I ran r2SCAN+rVV10 calculations in the unnamed code for 12 crystals that contain strontium, and the table gives the resulting mean nearest-neighbour distance, density and band gap. Note that the mean atomic mass column comes from the chemical formula, not from the calculations.

```
crystal                 mean nearest-neighbour distance (Å)  density (g/cm³)  mean atomic mass (u)  band gap (eV)
NaSrLaTi4PbO12 (P-42m)                               2.0756            5.949                    42           2.00
BaSrSi4 (P-3m1)                                      2.6921            3.859                    56           0.00
Ba3Sr3GaBiO2 (P-4m2)                                 2.8031            5.638                    99           0.00
Ba3SrO4 (Pm-3m)                                      2.7188            5.821                    70           2.41
Ba5SrGaBiO2 (Pmm2)                                   2.8808            5.830                   108           0.00
SrZrSnPbO6 (F-43m)                                   2.2090            7.249                    60           3.77
SrRu2O6 (P-31m)                                      1.9918            5.326                    43           0.00
SrPb3O4 (I4mm)                                       2.3217            8.377                    97           2.23
SrO (P4/nmm)                                         2.4437            5.334                    52           4.19
SrZrO3 (Imma)                                        2.1723            5.454                    45           4.15
SrTaNiAs2 (I-4m2)                                    2.6575            7.765                    95           0.00
Sr2InPd2 (C2/c)                                      2.9231            6.620                   101           0.00
```

Crystals with a higher mean atomic mass tend to have a larger mean nearest-neighbour distance as well, although the trend is not strict. This does not hold for SrPb3O4 and BaSrSi4. Although the mean atomic mass of SrPb3O4 is higher (97 u compared with 56 u), its mean nearest-neighbour distance is smaller (2.3217 Å compared with 2.6921 Å). Of the crystals listed, Sr2InPd2 has the largest mean nearest-neighbour distance, at 2.9231 Å, while SrRu2O6 has the smallest, at 1.9918 Å.